**Calculated density, elastic constant C13, elastic constant C33 and shear modulus of crystals that contain strontium**

The table holds calculated density, elastic constant C13, elastic constant C33 and shear modulus of 10 crystals that contain strontium. Method: SevenNet-l3i5+D3(BJ). Program: SevenNet.

```
crystal               density (g/cm³)  C13 (GPa)  C33 (GPa)  shear modulus (GPa)
Sr2I3Br (P3m1)                   4.19          9         13                  5.5
Sr2SiCO6 (R32)                   3.36         44         57                 21.5
Sr4Sb2O (I4/mmm)                 4.85         25         72                 20.0
Sr2Ca2BiSbO (I4mm)               5.17         28         72                 20.8
Sr5Ta2Nb2O15 (P-3m1)             6.28         78        188                 47.7
Ba2SrNb2O8 (R-3m)                5.02         65        188                 14.2
Sr2NbAlO6 (P4/mmm)               5.30        102        231                 99.9
Sr2TiMnO6 (P4/mmm)               5.34         76        242                 91.3
Sr2ScNbO6 (P4/mmm)               5.02         73        286                 82.8
Sr2ScTaO6 (P4/mmm)               6.15         73        291                 88.3
```

- Crystals with a higher elastic constant C13 mostly have a higher density as well.
- Sr2SiCO6 does not follow this. Its elastic constant C13 is higher than that of Sr4Sb2O, 44 GPa against 25 GPa. Yet its density is lower: 3.36 g/cm³ against 4.85 g/cm³.
- Sr5Ta2Nb2O15 has the highest density in the table, 6.28 g/cm³. The lowest density belongs to Sr2SiCO6, with 3.36 g/cm³.